Results for point defects in crystals that contain tungsten: maximum gap near the Fermi level and maximum shift of a host atom

The table below lists the maximum gap near the Fermi level and maximum shift of a host atom of 6 point defects in crystals that contain tungsten, which I calculated with r2SCAN in the unnamed code.

```
crystal,crystal structure,defect,max. gap near the Fermi level (eV),max. shift of a host atom (Å)
K2WO4,C2/m,"W vacancy, cell of 27 atoms",2.39,1.2
WMoS4,–,"Mo-on-W antisite, sheet, cell of 36 atoms",1.72,0.0
Li2CuWMoO8,P1,"Cu-on-Li antisite (site 2 of 2), cell of 26 atoms",0.92,0.1
WTeSe,–,"W-on-Te antisite, sheet, cell of 36 atoms",0.59,0.2
WO3,P4/nmm,"W vacancy, cell of 31 atoms",0.70,0.9
WSeS,–,"S-on-Se antisite, sheet, cell of 36 atoms",1.78,0.0
```

Taking only the 3 crystals that contain oxygen, I got a mean maximum shift of a host atom of 0.7 Å. The others gave a mean of 0.1 Å. I could not see any clear link between the maximum shift of a host atom and the maximum gap near the Fermi level in these results.